Using MACE with MACE-MPA-0, we computed the Debye temperature, elastic constant C11 and Young's modulus of 15 crystals of two elements. The table summarizes the results.

```
crystal,elastic Debye temperature (K),C11 (GPa),Young's modulus (GPa)
CaGa5 (F-43m),147,57.81,21
CdTe (zinc blende),148,41.64,32
BaTe (rock salt),182,72.75,47
GeSe (R3m),194,80.88,38
FeSn2 (P4/mmm),220,96.50,67
GeS (R3m),267,90.15,53
SbO (Pm-3m),269,181.03,79
Cu5Ag (P4/mmm),304,186.51,111
Mn3Si (P6_3/mmc),315,200.34,88
TaMo2 (I4/mmm),395,518.29,304
NbZn2 (cubic Laves),396,254.01,184
Si3P4 (P-43m),469,109.16,95
TiC (zinc blende),558,261.80,160
AlN (wurtzite),871,360.65,268
Si3N4 (I-43d),1036,383.30,383
```

Broadly, a higher Young's modulus goes with a higher elastic constant C11 in this set. Compare CdTe and CaGa5: CdTe has the higher Young's modulus, 32 GPa against 21 GPa, yet its elastic constant C11 of 41.64 GPa is lower than the 57.81 GPa found for CaGa5. The highest Young's modulus in the table belongs to Si3N4 (383 GPa), the lowest to CaGa5 (21 GPa).